## Table of mean nearest-neighbour distance and maximum atomic spin moment: crystals that contain cobalt

For 11 crystals that contain cobalt we have calculated the mean nearest-neighbour distance and maximum atomic spin moment with LDA, and the runs were done in VASP. The results are tabulated below. These results do not establish that each crystal can be made. Some have only ever been proposed on paper.

| crystal | structure | mean nearest-neighbour distance (Å) | max. spin moment of an atom (μB) |
|---|---|---|---|
| Fe5Co3Pd2 | P4/mmm | 2.44 | 2.650 |
| FeCo2Cu | P4/mmm | 2.44 | 2.456 |
| Fe2Co9Pt | P4/mmm | 2.42 | 2.098 |
| MnFeCo6 | P4/mmm | 2.39 | 1.968 |
| CoNi3PdPt3 | P-4m2 | 2.53 | 1.764 |
| Fe2CoPtB2 | Fmm2 | 2.15 | 1.674 |
| MnZn3Be3Co | P-4m2 | 2.38 | 1.611 |
| InCoNi | P3m1 | 2.49 | 1.371 |
| MnGa2Co | Heusler | 2.46 | 1.185 |
| AlCo2Ag | P4/mmm | 2.56 | 0.928 |
| Fe2CoNiB4 | Pm | 1.94 | 0.519 |

No obvious pattern links the maximum atomic spin moment of these crystals to their mean nearest-neighbour distance. The largest maximum atomic spin moment in the table belongs to Fe5Co3Pd2 (2.650 μB), and the smallest to Fe2CoNiB4 (0.519 μB).